The table below gives elastic constant C12, Young's modulus and elastic constant C11 for 13 crystals that contain tin, calculated with rev-vdW-DF2 using CP2K.

```
crystal	structure	C12 (GPa)	Young's modulus (GPa)	C11 (GPa)
LiPd2Sn	Heusler	103.49	49.97	107
YAuSn	half-Heusler	58.29	108.23	134
Sn2Pb2TeSe2S	P4/mmm	49.23	66.68	80
Sn2TeS	P4/mmm	45.65	66.76	79
Sn5Te4Se	I4/mmm	44.03	67.60	77
LaSn3	Cu3Au type	42.54	60.73	72
SiSn	zinc blende	36.20	89.65	90
SnS2	CdI2 type	32.22	56.68	118
GeSn	zinc blende	29.65	66.90	68
GeSn	wurtzite	28.13	67.96	84
MoSnTe4	P3m1	17.54	23.85	43
KSnP	P6_3mc	17.03	46.51	62
K2Sn2SbP	P3m1	15.40	38.25	49
```

Of the crystals listed, YAuSn has the highest elastic constant C11 (134 GPa) and MoSnTe4 the lowest (43 GPa). Across the table, a higher elastic constant C11 tends to go with a higher elastic constant C12. Compare SnS2 with Sn2Pb2TeSe2S. Although SnS2 has the higher elastic constant C11 (118 GPa, against 80 GPa), its elastic constant C12 of 32.22 GPa is lower than the 49.23 GPa of Sn2Pb2TeSe2S.